### Films that contain titanium and their work function and density of states near the Fermi level

Below are the work function and density of states near the Fermi level of 10 films that contain titanium. All values come from PBEsol calculations run in Quantum ESPRESSO.

\begin{tabular}{lrrrr}
\hline
crystal & crystal structure & film & work function (eV) & DOS within 0.2 eV of the Fermi level (states/eV per atom) \\
\hline
TiMo(110) & CsCl type & 6.6 Å & 4.71 & 1.31 \\
TiTa2Mo3(010) & – & 14 Å, Ti at the surface & 4.59 & 0.99 \\
TiWSi4(110) & F222 & 6.1 Å & 4.35 & 0.62 \\
TiMoN2(10-10) & – & 7 Å, N at the surface & 4.31 & 0.58 \\
TiTaSi2Ge2(110) & F222 & 8.5 Å & 4.26 & 0.62 \\
TiTaC2(11-20) & R-3m & 6.2 Å & 4.09 & 0.58 \\
ZrTiSi2(010) & Pmc2\_1 & 15.4 Å & 3.80 & 0.63 \\
ZrTiN(100) & Cmmm & 13.9 Å & 3.61 & 0.64 \\
Ti2VCN2(010) & Immm & 6.2 Å & 3.45 & 0.42 \\
LiTiO2(001) & I4\_1/amd & 6.3 Å & 2.35 & 0.25 \\
\hline
\end{tabular}

Ranked by density of states near the Fermi level, TiMo(110) stands at the top with 1.31 states/eV per atom and LiTiO2(001) at the bottom with 0.25 states/eV per atom. As a rule, a higher density of states near the Fermi level goes along with a larger work function in this table. The trend does not hold for ZrTiN(100) and TiMoN2(10-10). Although ZrTiN(100) has the higher density of states near the Fermi level (0.64 states/eV per atom against 0.58 states/eV per atom), its work function is smaller: 3.61 eV against 4.31 eV. On average, the density of states near the Fermi level comes to 0.96 states/eV per atom for the 3 crystals that contain molybdenum, against 0.54 states/eV per atom for the rest.